Crystals that contain nitrogen: formation energy and effective electron mass

Calculated values (PBE, Quantum ESPRESSO) of the formation energy and effective electron mass for 10 crystals that contain nitrogen follow.

```
crystal           formation energy (eV/atom)  electron mass (mₑ)
Ti3Si3N8 (R-3m)                      -1.0021               0.639
YAl2BN4 (P3m1)                       -0.8447               0.379
Si3Ge3N8 (R3)                        -0.4665               0.339
AlNO4 (P3_221)                       -0.9395               0.575
Hf3Si3N8 (P-6)                       -1.1386               0.419
Y2GaInN4 (P-42m)                     -0.7237               0.214
Hf3Si3N8 (Imm2)                      -1.0530               0.438
Ge2SiN4 (Cc)                         -0.3019               0.287
ScIn2N3 (Cmc2_1)                     -0.4930               0.362
AlGa3InN5 (Cm)                       -0.5000               0.145
```

On the whole, as formation energy rises, effective electron mass falls, with some departures. Ti3Si3N8 and Hf3Si3N8 (P-6) do not fit. The formation energy is higher for Ti3Si3N8 (-1.0021 eV/atom against -1.1386 eV/atom), while the effective electron mass of Ti3Si3N8 is larger (0.639 mₑ against 0.419 mₑ). The highest formation energy in the table belongs to Ge2SiN4 (-0.3019 eV/atom), the lowest to Hf3Si3N8 (P-6) (-1.1386 eV/atom).